This table collects calculated density of states near the Fermi level and energy above the bulk for 8 single layers, obtained with LDA as implemented in CP2K.

| crystal | DOS within 0.2 eV of the Fermi level (states/eV per atom) | energy above the bulk (J/m²) |
|---|---|---|
| Bi3Se4 | 0.34 | 0.28 |
| VMoS4 | 0.50 | 0.42 |
| GePbTeC | 0.21 | 0.39 |
| YCI | 0.26 | 0.13 |
| YZrCl2 | 0.97 | 0.20 |
| B2TeC | 0.26 | 0.45 |
| MoSO | 0.41 | 0.33 |
| MoS2 | 0.44 | 0.38 |

At 0.97 states/eV per atom, the density of states near the Fermi level of YZrCl2 is the highest in the table, while GePbTeC has the lowest, 0.21 states/eV per atom. In this set of crystals, the energy above the bulk does not follow the density of states near the Fermi level in any clear way. A mean density of states near the Fermi level of 0.24 states/eV per atom holds for the 3 crystals that contain carbon, against 0.53 states/eV per atom for all others.